### Survey of lattice parameter a and density in crystals with the cubic perovskite structure

For 11 crystals with the cubic perovskite structure, the lattice parameter a and density were calculated with MACE-MPA-0 in MACE. The results follow. The mean atomic mass is not a computed result. It follows from the chemical formula.

```
crystal   a (Å)  mean atomic mass (u)  density (g/cm³)
KMgF3    4.0514                    24            3.006
RbHgBr3  5.6683                   105            4.794
LiCdCl3  5.2140                    45            2.644
SrNbO3   4.0788                    46            5.592
AgNbO3   4.0316                    50            6.304
CsSnI3   6.2862                   126            4.227
EuTiO3   3.9415                    50            6.721
MnTlF3   4.3251                    63            6.492
BaReO3   4.0699                    74            9.151
CsPbF3   4.9087                    79            5.575
KPbBr3   5.9764                    97            3.781
```

The lattice parameter a and the mean atomic mass broadly increase together across the table. Compare LiCdCl3 and BaReO3. The lattice parameter a is larger for LiCdCl3 (5.2140 Å) than for BaReO3 (4.0699 Å), while the mean atomic mass is lower for LiCdCl3 (45 u) than for BaReO3 (74 u). The lattice parameter a ranges from 3.9415 Å for EuTiO3 to 6.2862 Å for CsSnI3.